Calculated density of states near the Fermi level, outward shift of the neighbours and defect formation energy for niobium vacancies in crystals that contain tungsten

Below are 11 niobium vacancies in crystals that contain tungsten. Their density of states near the Fermi level, outward shift of the neighbours and defect formation energy come from calculations with r2SCAN, run in the unnamed plane-wave code.

| crystal | crystal structure | defect | DOS within 0.4 eV of the Fermi level (states/eV per atom) | mean outward shift of neighbours (Å) | defect formation energy (eV) |
|---|---|---|---|---|---|
| Nb5W2 | I4/mmm | Nb vacancy (site 1 of 3), cell of 34 atoms | 0.944 | -0.085 | 2.982 |
| Nb2Co9W | R3m | Nb vacancy (site 2 of 2), cell of 35 atoms | 0.687 | -0.116 | 2.209 |
| TaNbW2 | P2/m | Nb vacancy, cell of 31 atoms | 0.683 | -0.081 | 3.793 |
| NbW3 | P4/mmm | Nb vacancy, cell of 31 atoms | 0.533 | -0.048 | 4.979 |
| Nb2CrWN2 | P4mm | Nb vacancy (site 2 of 2), cell of 23 atoms | 0.390 | 0.061 | 3.473 |
| NbWTe4 | – | Nb vacancy, sheet, cell of 35 atoms | 0.382 | -0.259 | 3.166 |
| Nb3WSi8 | Immm | Nb vacancy (site 2 of 2), cell of 35 atoms | 0.369 | 0.011 | 5.169 |
| NbAl6W | P4/mmm | Nb vacancy, cell of 31 atoms | 0.341 | -0.049 | 2.477 |
| HfNbW2C3 | R3m | Nb vacancy, cell of 27 atoms | 0.318 | 0.045 | 4.779 |
| Nb2WCN2 | P3m1 | Nb vacancy (next to 3 C and 3 N), cell of 23 atoms | 0.195 | 0.064 | 4.339 |
| Nb4WCN4 | P3m1 | Nb vacancy (site 2 of 4), cell of 39 atoms | 0.145 | 0.081 | 3.791 |

- On the whole, a larger outward shift of the neighbours goes with a lower density of states near the Fermi level in this table. A few crystals may not follow this.
- The tendency does not hold everywhere. Take the Nb vacancy in TaNbW2 and the Nb vacancy in NbWTe4. The outward shift of the neighbours of the Nb vacancy in TaNbW2 is -0.081 Å and that of the Nb vacancy in NbWTe4 is -0.259 Å, so the Nb vacancy in TaNbW2 has the larger outward shift of the neighbours. Even so, the density of states near the Fermi level of the Nb vacancy in TaNbW2 is higher than that of the Nb vacancy in NbWTe4, 0.683 states/eV per atom compared with 0.382 states/eV per atom.
- Averaged over the 3 crystals that contain carbon, the density of states near the Fermi level is 0.219 states/eV per atom. Averaged over all other crystals, it is 0.541 states/eV per atom.

All defects here carry no charge, and their energies refer to atoms exchanged with the pure elements.